### Table: volume per atom and density of crystals that contain rhenium

The 9 crystals that contain rhenium in the following table were each treated with PBE in VASP, and the table shows the calculated volume per atom and density.

| crystal | structure | volume per atom (Å³) | density (g/cm³) |
|---|---|---|---|
| ScRe6Sn6 | P6/mmm | 18.942 | 12.640 |
| Zr4V4ReW3 | C2/m | 17.478 | 10.343 |
| Ag2ReTcO8 | I-4 | 14.737 | 5.895 |
| NbReB4 | P-6m2 | 9.441 | 9.450 |
| ReTeS | F-43m | 21.993 | 8.705 |
| YOs2ReSi2 | Cmmm | 16.553 | 11.900 |
| NbReSi | P-62m | 15.040 | 11.306 |
| CoRe2Si | F-43m | 13.392 | 14.241 |
| ReWP4 | Cm | 14.713 | 9.291 |

At the top of the range for volume per atom is ReTeS, with 21.993 Å³. At the bottom is NbReB4, with 9.441 Å³. For this set of crystals, the volume per atom neither rises nor falls consistently with the density. The density of a crystal is its mean atomic mass divided by its volume per atom. With the mass in u and the volume in Å³, multiplying by 1.6605 gives the density in g/cm³.